Here are 8 films with (110) faces that contain palladium, each with its density of states near the Fermi level and surface energy as calculated by PBE. The calculations were run in VASP.

\begin{tabular}{lrrrr}
\hline
crystal & crystal structure & film & DOS within 0.2 eV of the Fermi level (states/eV per atom) & surface energy (J/m²) \\
\hline
FeCo2Pd(110) & P4mm & 5.6 Å & 1.01 & 2.00 \\
Co2Pd(110) & I4/mmm & 9.4 Å & 1.07 & 1.90 \\
NiPd(110) & P4/mmm & 9.6 Å & 1.64 & 1.69 \\
Pd(110) & fcc & 11.1 Å & 2.31 & 1.62 \\
MnCoNiPd(110) & Pmm2 & 8.6 Å & 0.95 & 1.60 \\
PdPtSi(110) & half-Heusler & 4.1 Å & 0.43 & 1.28 \\
InAuPdPt(110) & Pmm2 & 9.5 Å & 0.39 & 0.85 \\
PdSe2(110) & Pa-3 & 4.4 Å & 0.61 & 0.50 \\
\hline
\end{tabular}

The highest density of states near the Fermi level belongs to Pd(110) (2.31 states/eV per atom), while InAuPdPt(110) has the lowest (0.39 states/eV per atom). As a rule of thumb, the density of states near the Fermi level follows the surface energy here. A crystal whose surface energy is higher mostly has a density of states near the Fermi level that is higher. Compare FeCo2Pd(110) and Pd(110): the surface energy is higher for FeCo2Pd(110) (2.00 J/m², against 1.62 J/m²), while the density of states near the Fermi level is lower (1.01 states/eV per atom, against 2.31 states/eV per atom). Compare Pd(110) and MnCoNiPd(110). Their surface energy hardly differs, at 1.62 J/m² and 1.60 J/m², while their density of states near the Fermi level is clearly apart, at 2.31 states/eV per atom and 0.95 states/eV per atom.